Crystals that contain nickel: densities of states near the Fermi level

The table below lists the densities of states near the Fermi level of 12 crystals that contain nickel, as calculated with PBE in SIESTA. Prior to these calculations, all structures were relaxed with PBEsol. Unlike the other quantities, the mean atomic mass is not calculated but derived from the chemical formula.

| crystal | DOS within 0.2 eV of the Fermi level (states/eV per atom) | mean atomic mass (u) |
|---|---|---|
| Ti2Ni (antifluorite) | 1.739 | 51 |
| Ni3Ag3Sb2 (P4mm) | 0.739 | 93 |
| Fe3Ni2Rh (P3m1) | 0.802 | 65 |
| LaZnNi (P-62m) | 0.718 | 88 |
| NiPtIr2Si4 (Amm2) | 0.281 | 94 |
| MnFeNiPt (Pmmm) | 1.169 | 91 |
| TiNiGe2 (Pmn2_1) | 0.418 | 63 |
| Al3Ni (P2_1/m) | 0.392 | 35 |
| Ni2SiGe (Pmn2_1) | 0.261 | 55 |
| NiRuSi4 (R-3m) | 0.347 | 45 |
| Lu2NiSiS6 (P4/mmm) | 0.393 | 63 |
| Ni3Sn4 (C2/m) | 0.408 | 93 |

Ti2Ni stands at the upper end of the range, with a density of states near the Fermi level of 1.739 states/eV per atom, and Ni2SiGe at the lower end, with 0.261 states/eV per atom. No clear relation between the mean atomic mass and the density of states near the Fermi level is evident in this table. The mean density of states near the Fermi level is 0.321 states/eV per atom among the 4 crystals that contain silicon and 0.798 states/eV per atom among those that do not.